All entries in the table come from PET-OMat-S calculations in UPET 0.3.1 and give the maximum shift of a host atom, outward shift of the neighbours and defect formation energy of 10 point defects in crystals that contain arsenic.

| crystal | crystal structure | defect | max. shift of a host atom (Å) | mean outward shift of neighbours (Å) | defect formation energy (eV) |
|---|---|---|---|---|---|
| AlGa3AsP3 | R3m | Ga-on-P antisite, cell of 32 atoms | 0.15 | 0.1 | 2.6 |
| TaNbAsP | Cm | As-on-P antisite (site 1 of 2), cell of 24 atoms | 0.06 | 0.0 | 0.8 |
| Al5As4P | R3m | P-on-As antisite (site 3 of 4), cell of 40 atoms | 0.08 | -0.1 | -0.3 |
| GaIn3As2P2 | Amm2 | As-on-In antisite (site 1 of 2), cell of 32 atoms | 0.09 | 0.0 | 1.4 |
| In2AsP | P-4m2 | As-on-P antisite, cell of 32 atoms | 0.07 | 0.1 | 0.0 |
| In3SbAsP | P3m1 | Sb vacancy, cell of 23 atoms | 0.46 | -0.3 | 1.6 |
| Ga3Sb2As | I-4m2 | Sb-on-Ga antisite (next to 4 Sb), cell of 30 atoms | 0.23 | 0.2 | 1.6 |
| Al4As3P | Pmm2 | P-on-As antisite (site 1 of 2), cell of 32 atoms | 0.07 | -0.1 | -0.3 |
| Al3In2As5 | C2 | In-on-As antisite (site 3 of 3), cell of 40 atoms | 0.22 | 0.2 | 2.9 |
| In3AsP2 | P3m1 | In-on-P antisite (site 2 of 2), cell of 24 atoms | 0.22 | 0.2 | 2.1 |

The maximum shift of a host atom is largest for the Sb vacancy in In3SbAsP, at 0.46 Å, and smallest for the As-on-P antisite in TaNbAsP, at 0.06 Å. A larger maximum shift of a host atom mostly goes with a higher defect formation energy, though not in every case. The P-on-As antisite in Al5As4P runs against this trend: its maximum shift of a host atom is larger than that of the As-on-P antisite in TaNbAsP (0.08 Å against 0.06 Å), yet its defect formation energy is lower (-0.3 eV against 0.8 eV).

Defect energies are for neutral defects, with atoms exchanged with the pure elements.